## Point defects in crystals that contain yttrium and their calculated change in volume per atom and distance to the site's neighbours

All change in volume per atom and distance to the site's neighbours values for the 7 point defects in crystals that contain yttrium below were calculated in UPET at the PET-OMat-S level.

```
crystal     crystal structure                      defect  change in volume (%)  mean distance to neighbours (Å)
YSc5N6                   C2/m  Zr-doped, cell of 36 atoms                 0.248                            2.253
YSc4N5                   R-3m   C-doped, cell of 30 atoms                 0.752                            2.301
Y2Sc2In3N7               Imm2                     14.3% C                 1.457                            2.379
LaY2AlO6                   R3  Bi-doped, cell of 30 atoms                 0.880                            2.386
YSc3In3N7                 R3m                     4.76% O                 0.239                            2.414
KYS2                     R-3m                    12.5% As                 2.126                            2.888
YSb                 rock salt   S-doped, cell of 32 atoms                −1.675                            3.006
```

- The distance to the site's neighbours ranges from 2.253 Å for Zr-doped YSc5N6 up to 3.006 Å for S-doped YSb.
- No consistent pattern links the distance to the site's neighbours to the change in volume per atom among the crystals listed.
- Averaged over the 4 entries that contain scandium, the distance to the site's neighbours is 2.337 Å, compared with 2.760 Å for the rest.